The table lists 9 crystals of two elements together with their formation energy, mean nearest-neighbour distance and density, calculated with PBE in the unnamed code. The column of mean atomic masses does not derive from the calculations. It follows from the composition given by the formula.

```json
[
  {"crystal": "ZrGa3", "structure": "I4/mmm", "formation energy (eV/atom)": -0.49, "mean nearest-neighbour distance (Å)": 2.8222, "mean atomic mass (u)": 75.10, "density (g/cm³)": 7.1},
  {"crystal": "LaSb2", "structure": "Cmce", "formation energy (eV/atom)": -0.87, "mean nearest-neighbour distance (Å)": 3.0730, "mean atomic mass (u)": 127.48, "density (g/cm³)": 6.8},
  {"crystal": "TiNi", "structure": "P4/mmm", "formation energy (eV/atom)": -0.34, "mean nearest-neighbour distance (Å)": 2.6263, "mean atomic mass (u)": 53.28, "density (g/cm³)": 6.5},
  {"crystal": "TiGe2", "structure": "Immm", "formation energy (eV/atom)": -0.27, "mean nearest-neighbour distance (Å)": 2.7658, "mean atomic mass (u)": 64.38, "density (g/cm³)": 6.5},
  {"crystal": "SiGe11", "structure": "Cm", "formation energy (eV/atom)": 0.01, "mean nearest-neighbour distance (Å)": 2.4708, "mean atomic mass (u)": 68.92, "density (g/cm³)": 4.9},
  {"crystal": "Sn3As4", "structure": "P6_3/m", "formation energy (eV/atom)": 0.15, "mean nearest-neighbour distance (Å)": 2.6749, "mean atomic mass (u)": 93.69, "density (g/cm³)": 4.6},
  {"crystal": "Nb3Al8", "structure": "C2/m", "formation energy (eV/atom)": -0.34, "mean nearest-neighbour distance (Å)": 2.7237, "mean atomic mass (u)": 44.96, "density (g/cm³)": 4.6},
  {"crystal": "Al4O5", "structure": "Cmcm", "formation energy (eV/atom)": -2.42, "mean nearest-neighbour distance (Å)": 1.8784, "mean atomic mass (u)": 20.88, "density (g/cm³)": 3.5},
  {"crystal": "BaSr3", "structure": "Fm-3m", "formation energy (eV/atom)": 0.01, "mean nearest-neighbour distance (Å)": 4.1812, "mean atomic mass (u)": 100.05, "density (g/cm³)": 3.0}
]
```

Crystals with a larger mean nearest-neighbour distance tend to have a higher mean atomic mass as well. Of Nb3Al8 and SiGe11, it is Nb3Al8 that has the larger mean nearest-neighbour distance (2.7237 Å, against 2.4708 Å for SiGe11). Its mean atomic mass, however, is lower: 44.96 u against 68.92 u. With almost equal mean nearest-neighbour distance, at 2.6749 Å for Sn3As4 and 2.7237 Å for Nb3Al8, the two crystals differ distinctly in mean atomic mass, at 93.69 u and 44.96 u respectively.